This table holds calculated formation energy and maximum atomic spin moment for 13 crystals that contain rhodium, obtained with PBE in VASP 6.6.1. The mean atomic mass was not a calculated result but followed from the formula.

```
crystal       structure  formation energy (eV/atom)  mean atomic mass (u)  max. spin moment of an atom (μB)
FeCuRh2F12          P-1                      -1.692                 34.57                               4.0
Y3MnRh5             R-3                      -0.579                 92.91                               3.7
Sc2MnRh5B2       P4/mbm                      -0.747                 68.10                               3.6
Mn6Zn5Rh2         I-42m                       0.012                 66.33                               3.4
Mn6Ga16Rh7        Fm-3m                      -0.280                 74.67                               3.4
Fe13Pd7Rh6          R-3                       0.026                 80.32                               3.1
Fe5Pd3Rh2        P4/mmm                      -0.032                 80.43                               3.0
Fe9Rh3B4             Pm                      -0.218                 53.41                               2.5
La2Sc2FeRh         Pnma                      -0.245                 87.75                               1.2
Ni2Rh         CdI2 type                       0.057                 73.43                               0.8
Sc6Cr8Ga8Rh7      Fm-3m                      -0.346                 67.72                               0.5
Ni2Au2RhB2         Pbam                       0.059                 90.84                               0.0
Li5Ni2Rh6C4        Cmmm                       0.014                 48.09                               0.0
```

Where the formation energy was higher, the maximum atomic spin moment was usually smaller. This did not hold for Mn6Zn5Rh2 and Sc6Cr8Ga8Rh7. Mn6Zn5Rh2 had a higher formation energy (0.012 eV/atom, against -0.346 eV/atom for Sc6Cr8Ga8Rh7), and yet its maximum atomic spin moment was larger: 3.4 μB against 0.5 μB.